Formation energy and volume per atom of crystals of space group C2/m from calculation

For 11 crystals of space group C2/m, we calculated the formation energy and volume per atom with PBEsol, using VASP. The results are given below.

```
crystal     formation energy (eV/atom)  volume per atom (Å³)
CdPb5S6                          -0.54                  24.7
ZrHf2TiO2                        -1.83                  14.5
Ir6Ru                            -0.02                  14.0
Cd2As2O7                         -1.28                  13.9
Ru2W3Si10                        -0.42                  13.2
Ta2Nb4N3                         -1.10                  13.2
Zr2Hf3TiN6                       -1.95                  11.2
ZrW5N6                           -0.38                  10.7
LiN3                             -0.24                  10.6
NbVC2                            -0.54                   9.9
HfTi3N4                          -1.94                   9.9
```

Ir6Ru and Cd2As2O7 are close in volume per atom (14.0 Å³ versus 13.9 Å³) but differ clearly in formation energy (-0.02 eV/atom versus -1.28 eV/atom). No systematic trend connects the volume per atom with the formation energy in the table. Averaged over the 5 crystals that contain nitrogen, the volume per atom is 11.1 Å³, against 15.0 Å³ for the other crystals.